**Table of maximum zone-centre phonon frequency without LO shift and density for crystals that contain barium**

I calculated the maximum zone-centre phonon frequency without LO shift and density of 17 crystals that contain barium with PET-OMat-S, using UPET, and put the results in the table below. The mean atomic mass column comes straight from the chemical formula, not from the calculations.

| crystal | max. phonon at Γ, no LO shift (cm⁻¹) | mean atomic mass (u) | density (g/cm³) |
|---|---|---|---|
| Ba2HfTe4 (I4/mmm) | 172 | 138 | 5.87 |
| BaHfAs2 (R-3m) | 190 | 116 | 7.17 |
| BaCuGe3 (I4mm) | 194 | 84 | 6.37 |
| Ba3SiSe (P3m1) | 211 | 104 | 4.16 |
| Ba2CuTe3 (P-6) | 214 | 120 | 4.02 |
| BaAlAg2 (R-3m) | 229 | 95 | 5.76 |
| Ba2CuSe3 (P-6) | 239 | 96 | 3.93 |
| BaLa3P3S (P-6m2) | 257 | 85 | 4.21 |
| Cs2BaHfS4 (P-3m1) | 261 | 89 | 4.73 |
| Ba3Mg2Hf3As10 (Amm2) | 284 | 97 | 6.43 |
| BaAl4 (I4/mmm) | 312 | 49 | 3.43 |
| Ba6SbPN2 (P4/mmm) | 352 | 100 | 5.00 |
| Ba6Pt5O15 (R32) | 579 | 78 | 7.98 |
| Ba2Ca2HgPd3O8 (P4/mmm) | 614 | 63 | 6.28 |
| KBaTi2O6 (Fm-3m) | 715 | 37 | 4.76 |
| Ba3Sr3V2N6 (P-6) | 744 | 61 | 4.44 |
| BaZrFe2O6 (P4/mmm) | 773 | 44 | 6.00 |

I see a tendency for a higher mean atomic mass to come with a lower maximum zone-centre phonon frequency without LO shift, with a few entries that don't follow it. I'd point to Ba6SbPN2 and BaCuGe3 as one exception. The mean atomic mass is 100 u for Ba6SbPN2 and 84 u for BaCuGe3, while the maximum zone-centre phonon frequency without LO shift is 352 cm⁻¹ for Ba6SbPN2 and 194 cm⁻¹ for BaCuGe3, so the maximum zone-centre phonon frequency without LO shift of Ba6SbPN2 is higher despite its higher mean atomic mass. BaZrFe2O6 has the highest maximum zone-centre phonon frequency without LO shift in the table at 773 cm⁻¹, and Ba2HfTe4 has the lowest maximum zone-centre phonon frequency without LO shift at 172 cm⁻¹.